Using VASP with PBE, the maximum atomic spin moment and substitution energy were calculated for 15 germanium-doped crystals. The table shows the results.

```
crystal	crystal structure	defect	max. spin moment of an atom (μB)	substitution energy (eV)
AlCo	P4/mmm	Ge-doped, −0.5% biaxial strain in the (001) plane, cell of 32 atoms	0.07	1.01
Zr3Si3N8	R3	Ge-doped, cell of 28 atoms	0.12	1.83
FeReAs	P-62m	Ge-doped, cell of 27 atoms	0.16	-0.01
V6GaSi	Pm-3	Ge-doped, cell of 32 atoms	0.17	0.49
GaPO4	I-4	Ge-doped, cell of 30 atoms	0.17	5.18
Ba3SrNb2O9	P-3m1	Ge-doped, cell of 30 atoms	0.19	6.15
LiP5	Pna2_1	Ge-doped, cell of 24 atoms	0.27	1.03
ScInO3	R32	Ge-doped, cell of 40 atoms	0.28	1.51
Al3GaO6	Cm	Ge-doped, cell of 40 atoms	0.32	2.59
AlTlF4	I4/mcm	Ge-doped, cell of 24 atoms	0.39	6.44
CaAlF5	C2/c	Ge-doped, cell of 28 atoms	0.40	6.38
V6Ni16Si7	Fm-3m	Ge-doped, cell of 29 atoms	1.00	1.09
CaMnSi	P4/nmm	Ge-doped, cell of 24 atoms	2.16	0.05
Fe4AsP	P4mm	Ge-doped, cell of 24 atoms	2.24	0.22
HfMnBe24	C2/m	Ge-doped, cell of 26 atoms	2.44	0.89
```

No clear connection between substitution energy and maximum atomic spin moment appears among the crystals listed. For the maximum atomic spin moment, the extremes are Ge-doped HfMnBe24 at 2.44 μB and Ge-doped AlCo at 0.07 μB.

For the defect energies, atoms are taken from or given to the pure elements, and the defects carry no charge.